The table below lists the mean nearest-neighbour distance and work function of 13 films with (110) faces, calculated at the PBEsol level with VASP.

| crystal | crystal structure | film | mean nearest-neighbour distance (Å) | work function (eV) |
|---|---|---|---|---|
| ZnFeNi2(110) | Pmmm | 4.1 Å | 2.36 | 4.79 |
| Ta(110) | bcc | 9.3 Å | 2.76 | 4.88 |
| CdO(110) | rock salt | 5.0 Å | 2.30 | 4.91 |
| HfTi2N2O(110) | I4mm | 4.3 Å | 2.10 | 2.65 |
| Al2Ru(110) | I4/mmm | 4.4 Å | 2.56 | 4.60 |
| Sr(110) | bcc | 16.5 Å | 3.98 | 2.55 |
| Al7Cu(110) | Pmmm | 4.6 Å | 2.72 | 4.28 |
| LiPd2Bi(110) | P4/mmm | 9.7 Å | 2.68 | 3.97 |
| CoNiSiGe(110) | Pmm2 | 8.9 Å | 2.32 | 4.85 |
| ZrHf3Al4(110) | – | 12 Å, Zr at the surface | 2.72 | 3.10 |
| Ac3Y2(110) | – | 10 Å, Y at the surface | 3.58 | 3.14 |
| AuPd(110) | P4/mmm | 10.0 Å | 2.79 | 5.46 |
| ZnRu2Si(110) | P4/mmm | 6.2 Å | 2.48 | 4.86 |

Within this table, the mean nearest-neighbour distance and the work function show no clear relation to each other.